# Computed density of states near the Fermi level and volume per atom across crystals that contain gallium

Using VASP with PBE, we calculated the density of states near the Fermi level and volume per atom of 9 crystals that contain gallium. The results are tabulated here.

<table>
<tr><th>crystal</th><th>structure</th><th>DOS within 0.2 eV of the Fermi level (states/eV per atom)</th><th>volume per atom (Å³)</th></tr>
<tr><td>LaNdCrGa6</td><td>F-43m</td><td>1.0</td><td>20.17</td></tr>
<tr><td>Ti2GaB</td><td>P6_3/mmc</td><td>0.7</td><td>14.91</td></tr>
<tr><td>GdGa2Ni</td><td>Cmmm</td><td>0.6</td><td>18.60</td></tr>
<tr><td>Ga2CoAg</td><td>Amm2</td><td>0.5</td><td>17.09</td></tr>
<tr><td>Ga3Ag3Sn2</td><td>Pmm2</td><td>0.4</td><td>20.94</td></tr>
<tr><td>Zn6GaSb</td><td>P-6m2</td><td>0.4</td><td>18.21</td></tr>
<tr><td>Ga2In2Sb3As</td><td>R3m</td><td>0.1</td><td>31.54</td></tr>
<tr><td>Al2GaBSb4</td><td>P3m1</td><td>0.0</td><td>27.16</td></tr>
<tr><td>Ga3InSb2P2</td><td>R3m</td><td>0.0</td><td>26.79</td></tr>
</table>

With 31.54 Å³, the volume per atom of Ga2In2Sb3As is the largest in the set. At the other end, Ti2GaB has 14.91 Å³. Where the density of states near the Fermi level is higher, the volume per atom is usually smaller. This does not hold for LaNdCrGa6 and Ga2CoAg: LaNdCrGa6 has the higher density of states near the Fermi level (1.0 states/eV per atom against 0.5 states/eV per atom), but its volume per atom is larger (20.17 Å³ against 17.09 Å³). Crystals that contain antimony (4 in total) have a mean volume per atom of 25.93 Å³, against 18.34 Å³ for the others.